Films with (111) faces: electron affinity and minimum direct gap

GPAW calculations at the PBE level gave the electron affinity and minimum direct gap of 9 films with (111) faces shown in the table. The calculations used crystal structures relaxed with PBEsol.

| crystal | crystal structure | film | electron affinity (eV) | minimum direct gap (eV) |
|---|---|---|---|---|
| Ge4Br(111) | – | 13 Å, H-capped, Br at the surface | 5.2 | 0.239 |
| Ge4F(111) | – | 13 Å, H-capped, F at the surface | 6.8 | 0.241 |
| Ge4Cl(111) | – | 13 Å, H-capped, Cl at the surface | 5.6 | 0.267 |
| Ge4H(111) | – | 13 Å, H-capped, H at the surface | 4.0 | 0.383 |
| Ge(111) | diamond | 16.4 Å, H-capped | 3.8 | 0.390 |
| Mg4Be2Ge3(111) | – | 11 Å, Be at the surface | 4.5 | 0.581 |
| Mg2Ge(111) | – | 11 Å, Mg at the surface | 2.8 | 0.702 |
| Mg2OsH6(111) | Fm-3m | 15.3 Å | 1.8 | 3.323 |
| Cs2HfCl6(111) | Fm-3m | 11.9 Å | 2.5 | 4.312 |

The largest electron affinity in the table is that of Ge4F(111), 6.8 eV, and the smallest is that of Mg2OsH6(111), 1.8 eV. A larger minimum direct gap usually goes together with a smaller electron affinity in this table. This does not hold for Ge4F(111) and Ge4Br(111): Ge4F(111) has the larger minimum direct gap of the two, 0.241 eV compared with 0.239 eV, while its electron affinity of 6.8 eV is larger than the 5.2 eV of Ge4Br(111). The mean electron affinity is 3.0 eV for the 3 crystals that contain magnesium and 4.7 eV for all other crystals in the table.